## Computed volume per atom and Fermi velocity of selected crystals that contain selenium

For 6 crystals that contain selenium, the volume per atom and Fermi velocity were calculated with LDA using GPAW 26.7.0, and the results are collected in the table below.

| crystal | structure | volume per atom (Å³) | mean Fermi velocity (×10⁵ m/s) |
|---|---|---|---|
| SnTeSe | R3m | 26.2 | 6.89 |
| MoTeSe | P3m1 | 21.5 | 3.01 |
| ScCoTeSe | P3m1 | 17.8 | 2.98 |
| PdSe | NiAs type | 17.5 | 4.76 |
| GaCuSe2 | P4/mmm | 17.3 | 7.85 |
| VSe | WC type | 14.6 | 3.14 |

Of the crystals in the table, SnTeSe has the largest volume per atom (26.2 Å³) and VSe the smallest volume per atom (14.6 Å³). For this set of crystals, the volume per atom neither rises nor falls consistently with the Fermi velocity. Averaged over the 3 crystals that contain tellurium, the volume per atom is 21.8 Å³. The remaining crystals average 16.5 Å³.